Below are volume per atom and density of 7 crystals of two elements. We calculated them with UPET 0.3.1 at the PET-OMat-S level. The mean atomic mass follows directly from each formula.

```
crystal           volume per atom (Å³)  density (g/cm³)  mean atomic mass (u)
IrTe2 (Pa-3)                      23.3            10.62                   149
WSn2 (P6_222)                     19.9            11.70                   140
IrMo3 (P-6m2)                     15.6            12.80                   120
Ni3Pd2 (Immm)                     12.7            10.14                    78
Mg3Ir (P6_3/mmc)                  18.8             5.86                    66
Al3Ge2 (P4/mbm)                   18.2             4.12                    45
VBe12 (I4/mmm)                     8.3             2.44                    12
```

Crystals with a higher mean atomic mass mostly have a higher density as well. IrTe2 and IrMo3 go against this tendency. IrTe2 has the higher mean atomic mass (149 u against 120 u), but its density is lower (10.62 g/cm³ against 12.80 g/cm³). Why is IrTe2 less dense than IrMo3 when its atoms are heavier? Its atoms take up more room. The volume per atom is 23.3 Å³ for IrTe2 and 15.6 Å³ for IrMo3. Since density is mass over volume per atom, that is the full explanation. IrMo3 has the highest density here (12.80 g/cm³). VBe12 has the lowest (2.44 g/cm³).